# Data on crystals of space group Im-3m: longitudinal speed of sound, Poisson's ratio, density and Young's modulus

Below are the longitudinal speed of sound, Poisson's ratio, density and Young's modulus of 11 crystals of space group Im-3m. All values come from MACE-MPA-0 calculations run in MACE 0.3.16.

```
crystal      longitudinal speed of sound (km/s)  Poisson's ratio  density (g/cm³)  Young's modulus (GPa)
V7Cu                                        5.9             0.36             6.67                 137.06
Ti3NbAl12                                   7.3             0.28             3.73                 157.01
Al5Co3                                      6.9             0.31             5.22                 180.18
Ba4HfNb3O12                                 6.0             0.29             6.86                 191.02
ZnNi12Ge3                                   5.6             0.31             8.99                 201.21
Fe7W                                        5.7             0.32             9.84                 228.43
MoTe3O12                                    7.6             0.24             4.99                 242.13
Ta4Co7Ge6                                   5.4             0.28            11.41                 259.71
Ti4Co7Si6                                   7.3             0.24             6.20                 284.45
TaNb3Rh12                                   6.2             0.28            11.78                 360.02
TaW7                                        5.4             0.32            18.73                 378.68
```

Across the table, the longitudinal speed of sound tends to be lower in crystals whose density is higher. TaNb3Rh12 departs from this pattern relative to ZnNi12Ge3. Its density is higher, 11.78 g/cm³ against 8.99 g/cm³, while its longitudinal speed of sound is higher, 6.2 km/s against 5.6 km/s. Splitting the table gives a mean density of 13.97 g/cm³ for the 3 crystals that contain tantalum and 6.56 g/cm³ for all others.